**Worked example: lattice parameter a, lattice parameter b and band gap of crystals of space group Cmmm**

We start from 6 crystals of space group Cmmm. For each of them the table gives the lattice parameter a, lattice parameter b and band gap, calculated at the PBEsol+U level with the unnamed code.

```
crystal	a (Å)	b (Å)	band gap (eV)
BaSrHf2O6	8.196	8.2413	3.6
SiGeO4	6.064	6.1300	3.0
HfTiO4	6.633	6.6772	2.4
SnSiO4	6.271	6.4330	2.1
TiSiO4	6.215	6.2945	1.4
ZrSiO4	6.369	6.5495	1.4
```

Sorting the crystals by lattice parameter a gives exactly the same order as sorting them by lattice parameter b, without a single exception. The lattice parameter a ranges from 6.064 Å for SiGeO4 to 8.196 Å for BaSrHf2O6.